The table lists densities of states near the Fermi level for 13 crystals of two elements, calculated with LDA in VASP 6.6.1. Structural relaxation used a different method, r2SCAN. The mean atomic mass is not a calculated result. It follows from the formula.

```json
[
  {"crystal": "HgO (R3m)", "mean atomic mass (u)": 108.3, "DOS within 0.2 eV of the Fermi level (states/eV per atom)": 0.089},
  {"crystal": "ZrSn2 (Cmcm)", "mean atomic mass (u)": 109.5, "DOS within 0.2 eV of the Fermi level (states/eV per atom)": 0.365},
  {"crystal": "PtGe (Pnma)", "mean atomic mass (u)": 133.9, "DOS within 0.2 eV of the Fermi level (states/eV per atom)": 0.256},
  {"crystal": "InCu5 (R32)", "mean atomic mass (u)": 72.1, "DOS within 0.2 eV of the Fermi level (states/eV per atom)": 0.294},
  {"crystal": "GeC (rock salt)", "mean atomic mass (u)": 42.3, "DOS within 0.2 eV of the Fermi level (states/eV per atom)": 0.428},
  {"crystal": "CeIr5 (P6/mmm)", "mean atomic mass (u)": 183.5, "DOS within 0.2 eV of the Fermi level (states/eV per atom)": 1.272},
  {"crystal": "ZrO (P-62m)", "mean atomic mass (u)": 53.6, "DOS within 0.2 eV of the Fermi level (states/eV per atom)": 0.058},
  {"crystal": "ZrPb2 (Cmcm)", "mean atomic mass (u)": 168.5, "DOS within 0.2 eV of the Fermi level (states/eV per atom)": 0.393},
  {"crystal": "ZrGe2 (Cmcm)", "mean atomic mass (u)": 78.8, "DOS within 0.2 eV of the Fermi level (states/eV per atom)": 0.276},
  {"crystal": "In6Pd (P4/mmm)", "mean atomic mass (u)": 113.6, "DOS within 0.2 eV of the Fermi level (states/eV per atom)": 0.468},
  {"crystal": "InCu2 (P6_3/mmc)", "mean atomic mass (u)": 80.6, "DOS within 0.2 eV of the Fermi level (states/eV per atom)": 0.186},
  {"crystal": "Cu3Sn (Pmmn)", "mean atomic mass (u)": 77.3, "DOS within 0.2 eV of the Fermi level (states/eV per atom)": 0.265},
  {"crystal": "V5In (Cmmm)", "mean atomic mass (u)": 61.6, "DOS within 0.2 eV of the Fermi level (states/eV per atom)": 0.853}
]
```

Of all entries, CeIr5 has the highest density of states near the Fermi level (1.272 states/eV per atom) and ZrO the lowest (0.058 states/eV per atom). In this table, mean atomic mass and density of states near the Fermi level show no clear relation. Density of states near the Fermi level rises at each step down the group: ZrGe2 0.276 states/eV per atom, ZrSn2 0.365 states/eV per atom, ZrPb2 0.393 states/eV per atom.